**Crystals that contain tellurium, calculated longitudinal speed of sound, elastic constant C12, linear thermal expansion coefficient at 300 K and elastic constant C44**

The table below lists the longitudinal speed of sound, elastic constant C12, linear thermal expansion coefficient at 300 K and elastic constant C44 of 11 crystals that contain tellurium, calculated with PET-OMAD-S in UPET.

```
crystal	longitudinal speed of sound (km/s)	C12 (GPa)	linear thermal expansion at 300 K (×10⁻⁶/K)	C44 (GPa)
IrSbTe (P2_13)	4.53	69	6.9	69.09
HfGeTe (P4/nmm)	4.16	77	10.7	68.68
Be2TeSe (I-42d)	5.10	46	7.5	54.88
Pb3Te2S (P-3m1)	2.94	24	26.5	39.60
Zn4Te3Se (P-4m2)	3.82	23	10.6	32.06
Al2CdTe4 (I-4)	3.22	18	8.7	26.53
AgBiTe2 (R-3m)	2.97	35	23.6	26.49
MgZnBeTe3 (P3m1)	3.86	30	7.6	15.76
BaAgTeF (P4/nmm)	3.11	29	25.3	15.47
Cd3SnTe4 (P4/mmm)	3.31	45	19.9	15.34
K2HgSnTe4 (I-42m)	2.31	15	26.6	4.61
```

Crystals with a larger linear thermal expansion coefficient at 300 K mostly had a lower longitudinal speed of sound, though not in every case. HfGeTe and Al2CdTe4 went against the tendency. The linear thermal expansion coefficient at 300 K was larger for HfGeTe (10.7 ×10⁻⁶/K) than for Al2CdTe4 (8.7 ×10⁻⁶/K), while the longitudinal speed of sound of HfGeTe (4.16 km/s) was higher than that of Al2CdTe4 (3.22 km/s). K2HgSnTe4 came out with the largest linear thermal expansion coefficient at 300 K, 26.6 ×10⁻⁶/K, while IrSbTe had the smallest linear thermal expansion coefficient at 300 K, 6.9 ×10⁻⁶/K. Although their linear thermal expansion coefficients at 300 K were close, 7.5 ×10⁻⁶/K for Be2TeSe and 7.6 ×10⁻⁶/K for MgZnBeTe3, the longitudinal speed of sound differed clearly: 5.10 km/s against 3.86 km/s.